**Mean nearest-neighbour distance and surface energy for a set of films with (100) faces that contain nitrogen**

PET-OMAD-S calculations performed in UPET provide the mean nearest-neighbour distance and surface energy of the 16 films with (100) faces that contain nitrogen collected here.

\begin{tabular}{lrrrr}
\hline
crystal & crystal structure & film & mean nearest-neighbour distance (Å) & surface energy (J/m²) \\
\hline
TaNbN2(100) & Imm2 & 8.7 Å & 2.104 & 3.26 \\
MgGa2SiN4(100) & I-42m & 6.8 Å & 1.816 & 3.22 \\
NbW2CN2(100) & C2 & 9.1 Å & 2.108 & 3.11 \\
NbCrN(100) & P4/nmm & 4.5 Å & 1.957 & 3.02 \\
Sc3Al2N5(100) & C2/m & 13.2 Å & 2.031 & 2.98 \\
Mg2SiSnN4(100) & I-4 & 11.8 Å & 1.865 & 2.90 \\
VWN2(100) & Imm2 & 8.4 Å & 2.041 & 2.87 \\
Hf3NbN4(100) & C2/m & 5.2 Å & 2.079 & 2.67 \\
ZrHfN2(100) & Pmmn & 9.4 Å & 2.158 & 2.53 \\
AlGaInN3(100) & C2/m & 22.5 Å & 2.056 & 2.05 \\
GaAlN2(100) & Pca2\_1 & 5.5 Å & 1.815 & 1.84 \\
ZnGeN2(100) & Pna2\_1 & 8.3 Å & 1.835 & 1.67 \\
Nb4CN2(100) & I4/mmm & 6.6 Å & 2.116 & 1.63 \\
Si2CN4(100) & Aea2 & 11.1 Å & 1.483 & 1.27 \\
In3AsN2(100) & Imm2 & 7.5 Å & 2.194 & 0.80 \\
In5P3N2(100) & Imm2 & 7.8 Å & 2.275 & 0.71 \\
\hline
\end{tabular}

The highest surface energy in the table belongs to TaNbN2(100) (3.26 J/m²), the lowest surface energy to In5P3N2(100) (0.71 J/m²). The mean nearest-neighbour distance shows no systematic dependence on the surface energy for these crystals. The 3 crystals that contain indium have a mean surface energy of 1.19 J/m², compared with 2.54 J/m² for the others.